Calculated volume per atom, refractive index at 589 nm and onset of strong absorption for 8 crystals of space group I-4. Method r2SCAN, program VASP.

| crystal | volume per atom (Å³) | refractive index at 589 nm | onset of absorption above 10 per μm (eV) |
|---|---|---|---|
| CuAgHgSiSe4 | 24.107 | 2.842 | 1.48 |
| GeSnO4 | 18.846 | 1.714 | 4.14 |
| Li2AlGaSe4 | 23.212 | 2.441 | 3.60 |
| CdCu2SiTe4 | 28.122 | 3.249 | 1.45 |
| Sc2CuAgS4 | 22.430 | 3.410 | 2.27 |
| Na2AlBS4 | 19.435 | 2.230 | 4.81 |
| TiGeO4 | 20.500 | 1.697 | 5.00 |
| MgBeGe2P4 | 19.692 | 3.658 | 2.46 |

CdCu2SiTe4 has the largest volume per atom in the table, 28.122 Å³. GeSnO4 has the smallest, 18.846 Å³. In most rows a larger volume per atom goes with a lower onset of strong absorption. Exception: TiGeO4 has the larger volume per atom (20.500 Å³ vs 18.846 Å³ for GeSnO4), but its onset of strong absorption is higher (5.00 eV vs 4.14 eV). Na2AlBS4 and MgBeGe2P4: nearly equal volume per atom (19.435 Å³, 19.692 Å³), clearly different onset of strong absorption (4.81 eV, 2.46 eV).